# Poisson's ratio, elastic constant C33 and elastic constant C11 of crystals of space group P6/mmm

Table of Poisson's ratio, elastic constant C33 and elastic constant C11, calculated with PET-OMat-S in UPET 0.3.1, covering 11 crystals of space group P6/mmm.

| crystal | Poisson's ratio | C33 (GPa) | C11 (GPa) |
|---|---|---|---|
| YAl3Ag2 | 0.31 | 157.80 | 127 |
| CaAg3Pt2 | 0.32 | 201.92 | 142 |
| Hf | 0.27 | 217.44 | 174 |
| Ti | 0.25 | 259.45 | 203 |
| ThV2H2 | 0.29 | 259.73 | 127 |
| IrSn | 0.30 | 260.76 | 255 |
| LaYRh6Sn4 | 0.29 | 276.27 | 187 |
| ThPt5 | 0.33 | 338.42 | 285 |
| ScNi3B2 | 0.27 | 342.53 | 335 |
| LuCo3P2 | 0.29 | 374.45 | 288 |
| VCo6Ge6 | 0.27 | 399.76 | 275 |

There is a general tendency here for a higher elastic constant C11 to go with a higher elastic constant C33. Hf goes against this: its elastic constant C11 is higher than that of ThV2H2 (174 GPa against 127 GPa), yet its elastic constant C33 of 217.44 GPa is lower than the 259.73 GPa of ThV2H2.